### Net spin moments per atom in a set of crystals of space group Amm2

The table lists the net spin moments per atom of 13 crystals of space group Amm2, calculated with PBE in FLEUR. The crystal structures had been relaxed with PBEsol before these calculations. The column for mean atomic mass follows from the formula of each crystal and does not depend on the calculations.

<table>
<tr><th>crystal</th><th>net moment per atom (μB)</th><th>mean atomic mass (u)</th></tr>
<tr><td>MnNi</td><td>0.0</td><td>56.8</td></tr>
<tr><td>VNi2Pd3Si3</td><td>0.1</td><td>63.5</td></tr>
<tr><td>Co5IrW2</td><td>0.2</td><td>106.8</td></tr>
<tr><td>Co3NiSi2</td><td>0.2</td><td>48.6</td></tr>
<tr><td>Fe3Pt2Re3</td><td>0.4</td><td>139.5</td></tr>
<tr><td>Fe3Pd2Re3</td><td>0.5</td><td>117.4</td></tr>
<tr><td>Co3Pt2Re3</td><td>0.6</td><td>140.7</td></tr>
<tr><td>TaV2Mn3Sn2</td><td>0.6</td><td>85.6</td></tr>
<tr><td>Mn2FeCo3P3</td><td>0.9</td><td>48.4</td></tr>
<tr><td>Co4NiPd3</td><td>1.1</td><td>76.7</td></tr>
<tr><td>Fe3Ni5</td><td>1.3</td><td>57.6</td></tr>
<tr><td>Fe3Co5</td><td>1.9</td><td>57.8</td></tr>
<tr><td>MnFe3CoNi3</td><td>1.9</td><td>57.2</td></tr>
</table>

Comparing the mean atomic mass with the net spin moment per atom across the table reveals no clear pattern. The 6 crystals that contain iron have a mean net spin moment per atom of 1.1 μB, while the others have one of 0.4 μB.